## Surface energy, mean nearest-neighbour distance and ionisation energy of films that contain silicon

The surface energy, mean nearest-neighbour distance and ionisation energy of 12 films that contain silicon were calculated with PBE in VASP, and the results are collected in the following table.

```
crystal,crystal structure,film,surface energy (J/m²),mean nearest-neighbour distance (Å),ionisation energy (eV)
SiGeO4(100),P-42_1m,4.4 Å,0.21,1.681,7.86
HfSiO4(001),I4_1/a,10.5 Å,0.89,1.742,7.43
SnSiO4(010),Cmmm,13.0 Å,1.05,1.864,7.26
SiO2(110),C222_1,8.8 Å,1.54,1.605,7.14
Si2CN4(100),Aea2,5.5 Å,1.23,1.468,6.41
ZnSiO3(100),C2/m,17.8 Å,1.57,1.812,6.27
ZnSiN2(11-20),R-3m,5.7 Å,1.17,1.838,5.39
Cd2SiO4(010),Pbam,14.6 Å,1.12,1.940,5.17
MgSiN2(11-20),P3m1,4.7 Å,1.20,1.774,5.11
TiNiSi(110),half-Heusler,9.9 Å,2.34,2.353,4.11
TiSiC2(10-10),P6_3mc,5.5 Å,1.72,1.862,3.34
BaSiN2(001),Cmce,7.7 Å,1.25,1.956,2.98
```

Broadly speaking, the crystals with a higher surface energy are those with a lower ionisation energy, though the link is a tendency rather than a rule. SiO2(110) and Cd2SiO4(010) go against this tendency. SiO2(110) has the higher surface energy (1.54 J/m² against 1.12 J/m²), yet its ionisation energy is higher: 7.14 eV against 5.17 eV. The same kind of reversal occurs for ZnSiO3(100) relative to MgSiN2(11-20). Here ZnSiO3(100) is the crystal with the higher surface energy, 1.57 J/m² as opposed to 1.20 J/m², while its ionisation energy turns out to be higher than that of MgSiN2(11-20) (6.27 eV against 5.11 eV). The surface energy ranges from 0.21 J/m² for SiGeO4(100) up to 2.34 J/m² for TiNiSi(110). Although the surface energy of Si2CN4(100) (1.23 J/m²) is close to that of BaSiN2(001) (1.25 J/m²), the two crystals differ clearly in ionisation energy, with 6.41 eV and 2.98 eV.